Results for crystals that contain aluminium: band gap and formation energy

Listed below are 9 crystals that contain aluminium together with their band gap and formation energy. Each value is the result of a PBE+D3(BJ) calculation performed in GPAW.

```
crystal          structure  band gap (eV)  formation energy (eV/atom)
AlB2N3                  Cm            1.6                       -0.86
Al6Ga2Te2Se3S3        P3m1            0.8                       -0.58
Al3B3Sb2PN3          P-62m            0.0                        0.03
K2Al2Se3S             P3m1            0.0                       -0.89
AlAuO2                P3m1            0.0                       -1.28
Al3Cu           Cu3Au type            0.0                       -0.03
AlAgSeO               Pmm2            0.0                       -0.72
VAlTe4               P-6m2            0.0                       -0.16
AlB3P4               P-6m2            0.0                        0.45
```

No clear relation between the band gap and the formation energy can be seen in this table. Averaged over the 3 crystals that contain boron, the formation energy is -0.13 eV/atom. For the others, the average is -0.61 eV/atom. No crystal in the table exceeds the formation energy of AlB3P4, which is 0.45 eV/atom, and none falls below that of AlAuO2, which is -1.28 eV/atom.